Crystals that contain aluminium and their calculated volume per atom and density

Listed here are 16 crystals that contain aluminium together with their volume per atom and density, which were computed with PBE using VASP.

| crystal | structure | volume per atom (Å³) | density (g/cm³) |
|---|---|---|---|
| Li2Al | Cmcm | 16.39 | 1.38 |
| Al2GaF9 | P4/mmm | 12.73 | 3.20 |
| Al6Sb2AsP3 | C2 | 24.13 | 3.29 |
| ZrAl8 | I4/mmm | 17.15 | 3.30 |
| Al4AsN3 | P-43m | 13.31 | 3.51 |
| Al5Co | P4/mmm | 14.84 | 3.62 |
| Al5Sb4As | I-4 | 28.78 | 4.02 |
| Al3Ga2BN6 | P3m1 | 10.26 | 4.25 |
| Al3In3Sb2AsP3 | Pmm2 | 26.73 | 4.33 |
| YTi2Al3O9 | Cmmm | 9.99 | 4.54 |
| AlGa2BAs4 | P3m1 | 21.23 | 4.66 |
| Ti2AlGa | Pmmm | 15.95 | 5.01 |
| YAlO3 | Pnma | 10.44 | 5.21 |
| AlCoAg | R3m | 14.50 | 7.40 |
| AlRhRu | I4mm | 13.80 | 9.27 |
| Hf2AlCu | P3m1 | 18.69 | 9.94 |

The volume per atom ranges from 9.99 Å³ for YTi2Al3O9 up to 28.78 Å³ for Al5Sb4As. No evident connection between the density and the volume per atom emerges from these data. The density of a crystal equals its mean atomic mass divided by its volume per atom. When the mass is given in u and the volume in Å³, the result times 1.6605 is the density in g/cm³. Similar densities, 4.25 g/cm³ for Al3Ga2BN6 and 4.33 g/cm³ for Al3In3Sb2AsP3, go here with distinctly different volumes per atom, 10.26 Å³ and 26.73 Å³.

These results say nothing about whether each of the crystals can be made, and several exist only on paper.